Calculated elastic constant C44, formation energy, Poisson's ratio and longitudinal speed of sound of crystals that contain lutetium

Here we summarize SevenNet-0 calculations in SevenNet of the elastic constant C44, formation energy, Poisson's ratio and longitudinal speed of sound for 13 crystals that contain lutetium.

| crystal | structure | C44 (GPa) | formation energy (eV/atom) | Poisson's ratio | longitudinal speed of sound (km/s) |
|---|---|---|---|---|---|
| LuGaO3 | R-3 | 68 | -2.73 | 0.34 | 5.631 |
| La3LuO6 | R-3 | 39 | -3.55 | 0.34 | 5.109 |
| LiLuRhSb | F-43m | 47 | -0.79 | 0.41 | 3.871 |
| LuSc2AlO6 | R3 | 85 | -3.42 | 0.30 | 7.182 |
| Lu2Hf2O7 | Fd-3m | 83 | -3.59 | 0.28 | 5.620 |
| LaLu2AlO6 | R3 | 60 | -3.36 | 0.32 | 5.505 |
| LaLuYAlO6 | R3 | 57 | -3.33 | 0.33 | 5.854 |
| LaLu3S4 | Pm-3m | 13 | -1.90 | 0.37 | 4.195 |
| LuHgSn | half-Heusler | 7 | -0.37 | 0.47 | 2.622 |
| LuYO2F2 | R3m | 76 | -3.89 | 0.30 | 5.549 |
| Lu3Sc5Te | P-62m | 11 | -0.30 | 0.40 | 3.507 |
| Lu5Sc3Te | P-62m | 10 | -0.27 | 0.39 | 3.097 |
| LuSc2AlO6 | P-6m2 | 78 | -3.35 | 0.32 | 6.950 |

The formation energy spans from -3.89 eV/atom for LuYO2F2 to -0.27 eV/atom for Lu5Sc3Te. There is a tendency for the formation energy and the Poisson's ratio to rise together, so a higher formation energy usually comes with a higher Poisson's ratio. The trend does not hold for LuSc2AlO6 (P-6m2) and La3LuO6. With -3.35 eV/atom against -3.55 eV/atom, LuSc2AlO6 (P-6m2) has the higher formation energy, and still its Poisson's ratio, at 0.32, is lower than that of La3LuO6, at 0.34. These calculations do not settle whether each crystal can be made. A few of them have so far been described only on paper.